This brief covers 12 crystals that contain rhenium. The formation energies in the table come from my PBE+D3(BJ) calculations in GPAW 26.7.0. The column for mean atomic mass is derived from each formula, not computed.

| crystal | mean atomic mass (u) | formation energy (eV/atom) |
|---|---|---|
| ReWSe4 (P2_1/m) | 114.32 | -0.37 |
| Re2TeSe3 (Pmn2_1) | 122.82 | -0.02 |
| NbReSe2S2 (P-6m2) | 83.53 | -0.62 |
| NbReTe2S2 (Pm) | 99.74 | -0.51 |
| ReWMo2S8 (Pmm2) | 68.20 | -0.86 |
| ReMoTeSeS2 (Pm) | 92.14 | -0.46 |
| ReTeS (P6_3mc) | 115.29 | -0.12 |
| Re3WSe4S4 (P-6m2) | 98.88 | -0.39 |
| ReSn3S8 (P-6m2) | 66.57 | -0.27 |
| ReSnSe4 (P-3m1) | 103.47 | -0.06 |
| TaReMo2Te4S4 (Pm) | 99.81 | -0.60 |
| ReMo3Se3S5 (Cm) | 72.61 | -0.75 |

Re2TeSe3 has the highest formation energy here (-0.02 eV/atom), while ReWMo2S8 has the lowest (-0.86 eV/atom). On the whole, the formation energy follows the mean atomic mass: a higher mean atomic mass mostly comes with a higher formation energy.

Compare TaReMo2Te4S4 with ReSn3S8: TaReMo2Te4S4 has the higher mean atomic mass (99.81 u versus 66.57 u), but a formation energy (-0.60 eV/atom) that is lower than that of ReSn3S8 (-0.27 eV/atom). The crystals that contain molybdenum, 4 in number, average -0.67 eV/atom in formation energy, while the rest average -0.29 eV/atom.